This table holds calculated mean nearest-neighbour distance, density of states at the Fermi level and formation energy for 18 crystals that contain indium. The method was PBEsol, run in VASP 6.6.1.

```
crystal               mean nearest-neighbour distance (Å)  DOS at the Fermi level (states/eV per atom)  formation energy (eV/atom)
Cs2InCuCl6 (Fm-3m)                                 2.7098                                         0.09                     −1.4121
Zr3HfAlInN2 (P3m1)                                 2.4345                                         0.37                     −1.2264
CaLa3In4 (I4mm)                                    3.2164                                         0.95                     −0.5390
YAlInAs3 (I4mm)                                    2.6906                                         0.42                     −0.5131
La3ScIn4 (I4mm)                                    3.1659                                         1.04                     −0.4890
LiLa3In4 (I4mm)                                    3.1354                                         0.86                     −0.4666
AlInCO (P3m1)                                      1.9871                                         0.18                     −0.4437
YAlInSb3 (I4mm)                                    2.8730                                         0.46                     −0.2889
GaInAsN (I2_12_12_1)                               2.1602                                         0.01                     −0.1395
InSb (I-4m2)                                       3.0311                                         0.40                     −0.0233
InSb (Immm)                                        3.0053                                         0.40                     −0.0173
In9Pb (C2)                                         3.1515                                         0.43                      0.0034
InSb (NiAs type)                                   3.0316                                         0.49                      0.0320
InBi (zinc blende)                                 2.9111                                         0.09                      0.0555
InBSbN (P3m1)                                      1.8923                                         0.16                      0.1146
InN (rock salt)                                    2.3249                                         0.01                      0.1321
Ta2InMo (Heusler)                                  2.8398                                         1.52                      0.2452
AlInC (half-Heusler)                               2.5047                                         0.28                      1.1543
```

On the whole, a crystal with a higher density of states at the Fermi level also has a larger mean nearest-neighbour distance. This is a tendency, not a law. Ta2InMo is an exception. Its density of states at the Fermi level is higher than that of In9Pb (1.52 states/eV per atom against 0.43 states/eV per atom). Yet its mean nearest-neighbour distance is smaller: 2.8398 Å against 3.1515 Å. The same happens with Zr3HfAlInN2 and InBi. Of the two, Zr3HfAlInN2 has the higher density of states at the Fermi level: 0.37 states/eV per atom as against 0.09 states/eV per atom. But the mean nearest-neighbour distance of Zr3HfAlInN2 is smaller than that of InBi, at 2.4345 Å as against 2.9111 Å.